For 17 crystals that contain oxygen, we calculated the band gaps with HSE06, using the unnamed code, and collect the results in the following table. The geometries entering these calculations come from a prior relaxation with r2SCAN. The mean atomic mass is given for reference. It depends only on the formula and was not computed.

```
crystal            structure  mean atomic mass (u)  band gap (eV)
TiGe3O8                 Pmmm                 32.81           3.06
SrTiO3              P6_3/mmc                 36.70           3.33
SrTiO3                   R-3                 36.70           5.40
SrTiO3      cubic perovskite                 36.70           3.33
BaSr2Ti3O9             P-3m1                 40.01           3.29
TaVMoO8                   Cm                 41.44           2.31
SrLaTi2O6              I-42m                 41.83           0.00
Ti6O                   P-31m                 43.31           0.00
BaTiO3                  P4mm                 46.64           3.31
Ba3Zr2O7              I4/mmm                 58.87           4.68
CrAg2O2                P-3m1                 59.95           0.00
YBiO4                   C2/c                 60.31           2.23
SrHfO3                   R-3                 62.82           6.18
Ba2FeBiO6              Fm-3m                 63.55           0.00
LaTaO4                  C2/c                 63.98           5.69
LuBiO4                  C2/c                 74.66           2.03
Zr2Hf2O               P4/mmm                111.09           0.00
```

No clear trend links the mean atomic mass to the band gap in this table.